Below are the Fermi velocity, density of states near the Fermi level and density of 12 crystals that contain nickel. They were calculated with r2SCAN. The program was VASP.

| crystal | structure | mean Fermi velocity (×10⁵ m/s) | DOS within 0.2 eV of the Fermi level (states/eV per atom) | density (g/cm³) |
|---|---|---|---|---|
| NiSb | rock salt | 9.167 | 0.62 | 8.420 |
| NiBi | rock salt | 8.937 | 0.63 | 11.235 |
| ZnNiSb | half-Heusler | 8.869 | 0.36 | 8.017 |
| Al2Ni | I4/mmm | 7.979 | 0.25 | 4.781 |
| Al2Ni | Immm | 7.525 | 0.26 | 4.781 |
| Al2NiCu | P4mm | 6.780 | 0.30 | 5.765 |
| InNi2Ge | Heusler | 6.683 | 0.36 | 9.113 |
| Ni3Sn | Fm-3m | 4.936 | 0.67 | 9.686 |
| NbNi3 | I4/mmm | 4.248 | 0.39 | 9.259 |
| TaAlNi2 | Heusler | 3.743 | 0.55 | 10.329 |
| TiNi3 | Cu3Au type | 2.141 | 0.40 | 8.132 |
| TmNiP | half-Heusler | 0.379 | 2.78 | 8.440 |

In most cases, the crystal with the higher density also has the higher density of states near the Fermi level. Compare TaAlNi2 with TmNiP. The density is higher for TaAlNi2 (10.329 g/cm³ against 8.440 g/cm³). The density of states near the Fermi level is lower for TaAlNi2 (0.55 states/eV per atom against 2.78 states/eV per atom). This runs against the tendency. NiSb and TmNiP have nearly the same density, 8.420 g/cm³ and 8.440 g/cm³. Their density of states near the Fermi level differs clearly, with 0.62 states/eV per atom against 2.78 states/eV per atom.